Crystals of space group I-4 that contain nitrogen: density, minimum direct gap and effective hole mass

Here are 10 crystals of space group I-4 that contain nitrogen with their density, minimum direct gap and effective hole mass. Every value comes from an r2SCAN calculation in VASP.

```
crystal	density (g/cm³)	minimum direct gap (eV)	hole mass (mₑ)
HfSn5N8	6.929	0.77	0.5
HfGe5N8	6.474	1.88	1.1
AlGaIn2N4	6.087	1.36	0.4
YGa2InN4	5.958	1.92	1.3
AlIn2AsN4	5.688	0.81	1.4
Zn2GaPN4	5.625	3.42	1.0
YAlGa2N4	5.121	2.95	1.7
YScGa2N4	4.994	3.16	1.9
Zn2AlPN4	4.905	4.03	1.2
ScZn2PN4	4.806	3.56	1.4
```

As the density goes up, the minimum direct gap mostly goes down. Take HfGe5N8 and AlIn2AsN4: the density is higher for HfGe5N8 (6.474 g/cm³ against 5.688 g/cm³), but the minimum direct gap is larger (1.88 eV against 0.81 eV).